## Silicon-doped crystals that contain arsenic: change in volume per atom, substitution energy and distance to the site's neighbours

We calculate the change in volume per atom, substitution energy and distance to the site's neighbours of 13 silicon-doped crystals that contain arsenic. We use PET-MAD-S 1.6 and run the calculations in UPET. The table below shows the results.

| crystal | crystal structure | defect | change in volume (%) | substitution energy (eV) | mean distance to neighbours (Å) |
|---|---|---|---|---|---|
| Ga3SbAsP | P3m1 | Si-doped, cell of 24 atoms | -2.59 | 0.40 | 2.3728 |
| Ga6Sb3As2P | Cm | Si-doped, cell of 24 atoms | -2.57 | 0.50 | 2.3998 |
| In2SbAs | R3m | Si-doped, cell of 28 atoms | -1.95 | 1.03 | 2.5661 |
| Ga3In2As5 | R3m | Si-doped, cell of 30 atoms | -1.92 | 0.50 | 2.3930 |
| Ga3SbAs2 | P3m1 | Si-doped, cell of 36 atoms | -1.78 | 0.50 | 2.3807 |
| In6SbAs5 | Pm | Si-doped, cell of 24 atoms | -0.46 | 1.49 | 2.5708 |
| GaBAsP | R3m | Si-doped, −1.2% biaxial strain in the (0001) plane, cell of 28 atoms | -0.40 | 0.18 | 2.2559 |
| Al2SbAs | R3m | Si-doped, cell of 28 atoms | -0.38 | 1.47 | 2.5030 |
| GaAlAs2 | Cm | Si-doped, cell of 32 atoms | -0.05 | 1.63 | 2.3976 |
| Th4AsP3 | Im-3m | Si-doped, cell of 32 atoms | 0.06 | 1.50 | 3.1014 |
| Li2Ga2InAs | P3m1 | Si-doped, cell of 36 atoms | 0.06 | 0.59 | 2.6620 |
| Al4Ga2As5P | Cm | Si-doped, cell of 36 atoms | 0.14 | 1.98 | 2.3931 |
| In4AsP3 | P-43m | Si-doped, cell of 32 atoms | 0.45 | 1.60 | 2.5481 |

Si-doped In4AsP3 has the largest change in volume per atom in the table, at 0.45 %. Si-doped Ga3SbAsP has the smallest, at -2.59 %. Crystals with a larger change in volume per atom mostly have a higher substitution energy as well. An exception is Si-doped GaBAsP against Si-doped In2SbAs: Si-doped GaBAsP has the larger change in volume per atom of the two (-0.40 % against -1.95 %), yet its substitution energy of 0.18 eV is lower than that of Si-doped In2SbAs (1.03 eV). We treat the defects as neutral. The energies refer to atoms exchanged with the pure elements.